The table lists the band gap and formation energy of 9 crystals of space group P1, calculated with PBE+D3(BJ) in VASP. The mean atomic masses were not computed but derived from the formulas.

| crystal | band gap (eV) | mean atomic mass (u) | formation energy (eV/atom) |
|---|---|---|---|
| SbI3Cl7F | 1.178 | 64 | -0.7714 |
| Bi6Sb2Te10SeS | 0.237 | 144 | -0.2162 |
| Nb3W5Se8S8 | 0.000 | 87 | -0.8423 |
| WTeS | 0.865 | 114 | -0.4731 |
| YTaBr7F | 1.621 | 85 | -1.7201 |
| TaNbW2S8 | 0.000 | 75 | -1.0537 |
| Sb4Te3SeS2 | 0.282 | 101 | -0.1802 |
| Nb3WSe4S4 | 0.000 | 76 | -0.9393 |
| Sb8Te6Se5S | 0.154 | 108 | -0.1746 |

Averaged over the 5 crystals that contain selenium, the band gap is 0.135 eV. For the remaining crystals it is 0.916 eV. Knowing the mean atomic mass of a crystal in this table says little about its band gap.